### Crystals that contain cadmium: band gaps

For 9 crystals that contain cadmium, the band gaps were calculated with PBE+D3 using GPAW, and the results are given below. Relaxed structures from LDA served as input for the calculations reported here. No calculation is required for the mean atomic mass, which is fixed by the formula.

| crystal | structure | band gap (eV) | mean atomic mass (u) |
|---|---|---|---|
| Zn2Cd2SeS3 | Pmm2 | 1.293 | 66 |
| Be2Cd2SeS3 | Pmm2 | 1.633 | 52 |
| BeCdTeSe | Pmm2 | 1.157 | 82 |
| Zn5CdTeSe3S2 | Cm | 0.833 | 72 |
| CdHgTeSe | Pmm2 | 0.000 | 130 |
| CdSnTeSe | Pmm2 | 0.000 | 109 |
| Zn5CdSe3S3 | Cm | 1.255 | 64 |
| ZnCdTeSe | Pmm2 | 0.695 | 96 |
| Mg2Cd2SeS3 | Pmm2 | 1.802 | 56 |

A mean band gap of 0.537 eV is obtained for the 5 crystals that contain tellurium, compared with 1.496 eV for the others. For most crystals in the table, a larger band gap is accompanied by a lower mean atomic mass. One deviation is found for Zn2Cd2SeS3 and Zn5CdSe3S3. The band gap is 1.293 eV for Zn2Cd2SeS3 and 1.255 eV for Zn5CdSe3S3, while the mean atomic mass is 66 u and 64 u, so the mean atomic mass of Zn2Cd2SeS3 is higher despite its larger band gap. It is not shown by calculations of this type that all of these crystals can be made. Some have so far only been described on paper.